**Crystals of three elements and their calculated mean nearest-neighbour distance and minimum direct gap**

We calculated the mean nearest-neighbour distance and minimum direct gap of 9 crystals of three elements with PBEsol as implemented in Quantum ESPRESSO, and the table that follows reports the values obtained. The mean atomic mass is included for comparison. It follows from the formula and is not an outcome of the calculations.

```
crystal            mean nearest-neighbour distance (Å)  mean atomic mass (u)  minimum direct gap (eV)
Pb5Se2S3 (R-3m)                                  2.979                129.01                     0.17
MgSnSe2 (R-3m)                                   2.821                 75.24                     0.37
ZnGa2Se4 (I-4)                                   2.426                 74.39                     1.44
Ga5InP6 (P3m1)                                   2.370                 54.11                     0.85
ScInN2 (P4/nmm)                                  2.227                 46.95                     0.54
NaScO2 (I4_1/amd)                                2.108                 24.99                     3.53
GaSb3N4 (P3m1)                                   2.080                 61.38                     0.67
GaAl3N4 (Cm)                                     1.897                 25.84                     3.45
Li2CO3 (C2/m)                                    1.541                 12.31                     4.68
```

On the whole, the mean nearest-neighbour distance is larger where the mean atomic mass is higher, even if not every pair of crystals follows this pattern. An exception to the trend appears when GaSb3N4 is compared with ScInN2. The mean atomic mass of GaSb3N4, 61.38 u, is higher than that of ScInN2, 46.95 u, and still its mean nearest-neighbour distance is smaller, 2.080 Å against 2.227 Å. Within the table, Pb5Se2S3 has the largest mean nearest-neighbour distance, at 2.979 Å, while Li2CO3 has the smallest, at 1.541 Å.